**Table of crystals of four elements with shear modulus, elastic constant C44 and elastic constant C33**

The table holds 13 crystals of four elements. It lists their shear modulus, elastic constant C44 and elastic constant C33. MACE was used to compute these with MACE-MPA-0.

| crystal | shear modulus (GPa) | C44 (GPa) | C33 (GPa) |
|---|---|---|---|
| ZrHf4C4N (R3m) | 194.12 | 197.95 | 518.6 |
| Ga2Fe3Co3Rh2 (P4mm) | 88.20 | 116.35 | 257.0 |
| TaNi3CuW (R3m) | 106.36 | 90.63 | 396.9 |
| AlCdCoRu (P4mm) | 55.21 | 89.90 | 177.8 |
| Mn3Al5CdCu3 (P4mm) | 34.12 | 82.90 | 99.4 |
| La2AlFeO6 (R-3) | 81.00 | 73.81 | 293.7 |
| ScAlGa2O6 (R-3) | 90.87 | 68.59 | 254.0 |
| Al2FeCo4Mo (R-3m) | 61.47 | 56.08 | 390.9 |
| Mg3GaInO6 (R3m) | 50.47 | 51.22 | 212.7 |
| La4ZrSi2O12 (R-3) | 64.28 | 47.14 | 233.5 |
| Li2MnCoP2 (P-4m2) | 43.89 | 35.06 | 84.8 |
| YPbPO (P4/mmm) | 38.58 | 24.27 | 169.8 |
| AlInBAs3 (P3m1) | 25.67 | 22.41 | 128.5 |

The elastic constant C44 ranges from 22.41 GPa to 197.95 GPa. The low end is AlInBAs3. The high end is ZrHf4C4N. Crystals with a higher elastic constant C44 mostly have a higher shear modulus as well. This is a tendency, not a strict rule.

Compare Mn3Al5CdCu3 with La4ZrSi2O12. The elastic constant C44 is higher for Mn3Al5CdCu3, at 82.90 GPa against 47.14 GPa. The shear modulus of Mn3Al5CdCu3, 34.12 GPa, is nevertheless lower than that of La4ZrSi2O12, 64.28 GPa. Another exception follows from AlCdCoRu and ScAlGa2O6. For AlCdCoRu, the elastic constant C44 is 89.90 GPa. For ScAlGa2O6, it is 68.59 GPa. So AlCdCoRu has the higher elastic constant C44. The shear modulus of AlCdCoRu, however, is lower: 55.21 GPa against 90.87 GPa. Calculations of this kind do not show whether all of these crystals can be made. Some exist only on paper.